For 8 crystals of three elements, the elastic constant C44, Poisson's ratio and Young's modulus were calculated with EAM using LAMMPS. The results are tabulated below.

| crystal | C44 (GPa) | Poisson's ratio | Young's modulus (GPa) |
|---|---|---|---|
| Ta4WMo5 (P4/mmm) | 105.41 | 0.3186 | 254.1 |
| CoNi6Pd (P4/mmm) | 102.59 | 0.3197 | 185.1 |
| NiCu6Pt (P4/mmm) | 90.54 | 0.3219 | 157.1 |
| Fe5Co4Pd (P4/m) | 121.37 | 0.3399 | 178.6 |
| Fe3Co2Ni (P4/mmm) | 120.18 | 0.3413 | 158.2 |
| FeNi3Pd2 (P4mm) | 87.16 | 0.3503 | 136.3 |
| Ti2CoCu (P4/nmm) | 80.01 | 0.3644 | 95.4 |
| Fe6PdPt (P4/mmm) | 82.72 | 0.3660 | 117.1 |

The highest elastic constant C44 in the table belonged to Fe5Co4Pd (121.37 GPa), the lowest to Ti2CoCu (80.01 GPa). A higher Young's modulus tended to go with a higher elastic constant C44. Ta4WMo5 (Young's modulus 254.1 GPa, elastic constant C44 105.41 GPa) and Fe5Co4Pd (Young's modulus 178.6 GPa, elastic constant C44 121.37 GPa) did not fit: the crystal with the higher Young's modulus had the lower elastic constant C44.